## Overview of formation energy, elastic constant C11 and density of states near the Fermi level in crystals that contain silver

The values of formation energy, elastic constant C11 and density of states near the Fermi level shown here for 13 crystals that contain silver come from PBE calculations carried out in VASP.

\begin{tabular}{lrrrr}
\hline
crystal & structure & formation energy (eV/atom) & C11 (GPa) & DOS within 0.2 eV of the Fermi level (states/eV per atom) \\
\hline
MnAg2Sn & Heusler & 0.16 & 69.7 & 0.3 \\
AgPb3 & Cu3Au type & 0.08 & 52.5 & 0.6 \\
Ag2Sn3 & P-3m1 & 0.07 & 53.9 & 0.4 \\
AlCoAg & P3m1 & 0.06 & 180.2 & 0.7 \\
AgPt3 & Cu3Au type & 0.03 & 259.7 & 0.9 \\
Ga2AgAu & Heusler & -0.03 & 63.8 & 0.4 \\
InAgAu3 & P3m1 & -0.07 & 90.2 & 0.3 \\
TiAl2Ag & Heusler & -0.07 & 101.4 & 0.9 \\
Li2Ag & R3m & -0.11 & 50.6 & 0.4 \\
GaAg2Pt & F-43m & -0.15 & 126.4 & 0.3 \\
MgAg3 & Cu3Au type & -0.17 & 96.9 & 0.3 \\
AlAgTe2 & P-3m1 & -0.19 & 77.7 & 0.2 \\
Ag2F & CdI2 type & -0.71 & 93.8 & 0.1 \\
\hline
\end{tabular}

The elastic constant C11 ranges from 50.6 GPa for Li2Ag up to 259.7 GPa for AgPt3. The table shows no clear relationship between the elastic constant C11 and the formation energy.